### Comparing oxygen interstitials by maximum shift of a host atom and density of states near the Fermi level

For 9 oxygen interstitials we calculated the maximum shift of a host atom and density of states near the Fermi level with PBEsol in VASP, and the results are in the table below.

```
crystal  crystal structure                            defect  max. shift of a host atom (Å)  DOS within 0.4 eV of the Fermi level (states/eV per atom)
Nb2N                 P-31m  O interstitial, cell of 28 atoms                           0.06                                                       0.46
CoNi                P4/mmm  O interstitial, cell of 33 atoms                           0.15                                                       1.17
Hf2TiC3              P-3m1  O interstitial, cell of 25 atoms                           0.24                                                       0.17
LaGa2               P6/mmm  O interstitial, cell of 25 atoms                           0.36                                                       0.48
La2BiO2             I4/mmm  O interstitial, cell of 26 atoms                           0.40                                                       0.14
AlCo             CsCl type  O interstitial, cell of 33 atoms                           0.40                                                       0.45
Sb                    R-3m  O interstitial, cell of 33 atoms                           0.49                                                       0.25
CrWB8                 C2/m  O interstitial, cell of 31 atoms                           0.53                                                       0.15
WSi4C5                 R3m  O interstitial, cell of 41 atoms                           0.58                                                       0.16
```

On the whole, the maximum shift of a host atom and the density of states near the Fermi level move in opposite directions: a larger maximum shift of a host atom tends to come with a lower density of states near the Fermi level. The O interstitial in AlCo and the O interstitial in Hf2TiC3 go the other way. Although the maximum shift of a host atom of the O interstitial in AlCo (0.40 Å) is larger than that of the O interstitial in Hf2TiC3 (0.24 Å), the density of states near the Fermi level of the O interstitial in AlCo (0.45 states/eV per atom) is higher than that of the O interstitial in Hf2TiC3 (0.17 states/eV per atom). The same happens with the O interstitial in WSi4C5 and the O interstitial in La2BiO2. Of the two, the O interstitial in WSi4C5 has the larger maximum shift of a host atom (0.58 Å vs. 0.40 Å), while its density of states near the Fermi level (0.16 states/eV per atom) is higher than that of the O interstitial in La2BiO2 (0.14 states/eV per atom). In terms of maximum shift of a host atom, the O interstitial in Nb2N sits at the low end with 0.06 Å and the O interstitial in WSi4C5 at the high end with 0.58 Å.